# Poisson's ratio and mean nearest-neighbour distance computed for crystals of space group P1

Calculations with PET-OMat-S+D3(BJ) in UPET 0.3.1 were carried out for 10 crystals of space group P1, and the resulting Poisson's ratio and mean nearest-neighbour distance are tabulated below.

```
crystal         Poisson's ratio  mean nearest-neighbour distance (Å)
Ga12BiSb2As3P6            0.263                                2.410
Te7Se5                    0.304                                2.635
Cd2GeSnAsP3               0.294                                2.427
Al5Ga3Sb7As               0.269                                2.603
Ga4Te5Se                  0.243                                2.552
Mg2Cd2HgTe2Se3            0.368                                2.634
YAlIn2N4                  0.332                                2.013
ZnCd4HgSe5S               0.365                                2.544
Mg2Zn2Br3Cl5              0.279                                2.518
ScAlGa2In2N6              0.298                                1.974
```

The highest Poisson's ratio in the table is found for Mg2Cd2HgTe2Se3 (0.368), the lowest for Ga4Te5Se (0.243). For these crystals, the Poisson's ratio shows no clear dependence on the mean nearest-neighbour distance. The mean nearest-neighbour distance of Ga4Te5Se (2.552 Å) is close to that of ZnCd4HgSe5S (2.544 Å), while the Poisson's ratio differs markedly: 0.243 against 0.365.

Calculations of this kind do not establish that every crystal listed can be synthesised, and some are known only as hypothetical structures.